### Comparison of films that contain oxygen by calculated minimum direct gap, ionisation energy and electron affinity

For 10 films that contain oxygen, the minimum direct gap, ionisation energy and electron affinity were calculated with BLYP using SIESTA 5.4.2, and the results are given in the table. The calculations were carried out on structures that had already been relaxed with PBE.

```
crystal           crystal structure    film  minimum direct gap (eV)  ionisation energy (eV)  electron affinity (eV)
MgV2O6(010)                    C2/m   5.2 Å                     2.51                    7.35                    4.84
TiSiO4(100)                    Cmmm   9.4 Å                     0.62                    7.19                    6.57
TiGeO4(010)                    Cmmm   9.8 Å                     0.65                    7.11                    6.45
Li2NbBiO6(11-20)                R-3   7.9 Å                     0.92                    6.82                    5.93
Al2O3(100)                     C2/m   5.8 Å                     4.39                    6.82                    2.46
YTaO4(010)                     C2/c  11.1 Å                     3.71                    6.74                    3.06
Lu2Si2O7(110)                  C2/m   5.3 Å                     3.50                    5.97                    2.50
MgAlGaO4(11-20)                 R3m   7.9 Å                     2.39                    5.51                    3.12
Li2ZrO3(010)                   C2/c   9.1 Å                     3.11                    5.12                    2.10
LaAsO3(001)                  P2_1/m   6.1 Å                     3.22                    4.69                    1.53
```

In most cases, the minimum direct gap is smaller where the electron affinity is larger. Counter to the trend, YTaO4(010) shows a minimum direct gap of 3.71 eV, which is larger than the 3.11 eV found for Li2ZrO3(010), even though YTaO4(010) has the larger electron affinity (3.06 eV against 2.10 eV). Values of the minimum direct gap range from 0.62 eV for TiSiO4(100) to 4.39 eV for Al2O3(100).